Below are 10 nitrogen vacancies. For each one, the table gives maximum shift of a host atom and defect formation energy. The values come from PBE calculations in VASP 6.6.1.

| crystal | crystal structure | defect | max. shift of a host atom (Å) | defect formation energy (eV) |
|---|---|---|---|---|
| YSc2N3 | P2/m | N vacancy (site 3 of 4), cell of 23 atoms | 0.1 | 3.258 |
| ScAl2InN4 | Pm | N vacancy (next to 1 Al, 2 In and 1 Sc), cell of 31 atoms | 0.4 | 2.451 |
| B2AsN | P-4m2 | N vacancy, cell of 31 atoms | 0.5 | 3.233 |
| YSc2InN4 | P4mm | N vacancy (next to 1 In, 1 Sc and 4 Y), cell of 31 atoms | 0.1 | 2.785 |
| AlGaB4N6 | P3m1 | N vacancy (site 3 of 6), cell of 47 atoms | 0.3 | 4.863 |
| TiMoN | P31m | N vacancy (site 1 of 2), cell of 26 atoms | 0.0 | 2.932 |
| ScTi3N4 | Pm-3m | N vacancy (next to 2 Sc and 4 Ti), cell of 31 atoms | 0.1 | 2.872 |
| Sc6AlInN8 | Pmmm | N vacancy (next to 2 Al and 4 Sc), cell of 31 atoms | 0.1 | 3.199 |
| ZnIn6GeN8 | P3m1 | N vacancy (site 2 of 4), cell of 31 atoms | 0.1 | 1.730 |
| Y3Sc2AlN6 | P3m1 | N vacancy (site 1 of 6), cell of 35 atoms | 0.2 | 2.473 |

Knowing the defect formation energy of a crystal here does not help to guess its maximum shift of a host atom. The N vacancy in B2AsN has the largest maximum shift of a host atom, at 0.5 Å. The N vacancy in TiMoN has the smallest, at 0.0 Å. The defects are neutral. Their energies are for atoms exchanged with the pure elements.